## Crystals that contain bismuth: linear thermal expansion coefficient at 300 K, density, heat capacity at 300 K and transverse speed of sound

For 11 crystals that contain bismuth, the table gives linear thermal expansion coefficient at 300 K, density, heat capacity at 300 K and transverse speed of sound as calculated with PET-OMAD-S in UPET.

| crystal | linear thermal expansion at 300 K (×10⁻⁶/K) | density (g/cm³) | isobaric heat capacity at 300 K (J/(K·mol of atoms)) | transverse speed of sound (km/s) |
|---|---|---|---|---|
| LaBi3 (Cu3Au type) | 25 | 10.41 | 26.3 | 1.0 |
| Bi4S3 (R-3m) | 9 | 8.09 | 24.3 | 1.5 |
| ScNiBi (half-Heusler) | 11 | 8.87 | 24.0 | 2.5 |
| Sr6BiSbN2 (Fm-3m) | 12 | 5.38 | 23.9 | 2.9 |
| YNiBi (half-Heusler) | 12 | 9.07 | 24.5 | 2.4 |
| MgCuBi (half-Heusler) | 21 | 7.76 | 24.9 | 2.0 |
| Sc4BiSb3 (Pm-3m) | 12 | 6.30 | 24.2 | 2.4 |
| SrBi3 (Cu3Au type) | 23 | 9.60 | 26.0 | 1.4 |
| MgPdBi (half-Heusler) | 17 | 8.54 | 24.8 | 1.7 |
| Sr2CaBiN (P4/mmm) | 19 | 5.59 | 24.2 | 2.7 |
| BiPO4 (I4_1/a) | 11 | 7.18 | 17.9 | 2.3 |

A higher density tends to go with a higher heat capacity at 300 K. Compare ScNiBi with MgCuBi: density 8.87 g/cm³ against 7.76 g/cm³, heat capacity at 300 K 24.0 J/(K·mol of atoms) against 24.9 J/(K·mol of atoms). The density of ScNiBi is higher, and still its heat capacity at 300 K is lower. Likewise, BiPO4 combines a higher density than Sr2CaBiN (7.18 g/cm³ against 5.59 g/cm³) with a lower heat capacity at 300 K (17.9 J/(K·mol of atoms) against 24.2 J/(K·mol of atoms)). Of all entries, LaBi3 has the highest density (10.41 g/cm³) and Sr6BiSbN2 the lowest (5.38 g/cm³).